Calculated net spin moment per atom and band gap on the k-point mesh for crystals that contain nickel

For 8 crystals that contain nickel, the net spin moment per atom and band gap on the k-point mesh were calculated with r2SCAN in VASP, and the results are collected below. The crystal structures had been relaxed beforehand with a different method, PBE+U. Gaps under 0.1 eV are given as zero.

| crystal | structure | net moment per atom (μB) | gap on the k-point mesh (eV) |
|---|---|---|---|
| BaNi2P2O8 | R-3 | 0.00 | 3.14 |
| NaNi2P2O8 | P2_1/c | 0.23 | 0.00 |
| Ni3Sb2O7 | Cmc2_1 | 0.00 | 0.00 |
| Tl2NiAsO4 | P2_1 | 0.12 | 1.11 |
| Na14Ni2O9 | P-3 | 0.16 | 0.00 |
| Li4Cr3NiO8 | C2/m | 0.62 | 0.00 |
| Sr2NiTeO6 | I4/m | 0.00 | 1.97 |
| Na5NiO4 | Pmn2_1 | 0.00 | 1.49 |

Crystals with a larger band gap on the k-point mesh tend to have a smaller net spin moment per atom. Tl2NiAsO4 and Ni3Sb2O7 provide a counterexample. The band gap on the k-point mesh of Tl2NiAsO4 is larger (1.11 eV against 0.00 eV), but the net spin moment per atom of Tl2NiAsO4 is larger (0.12 μB against 0.00 μB).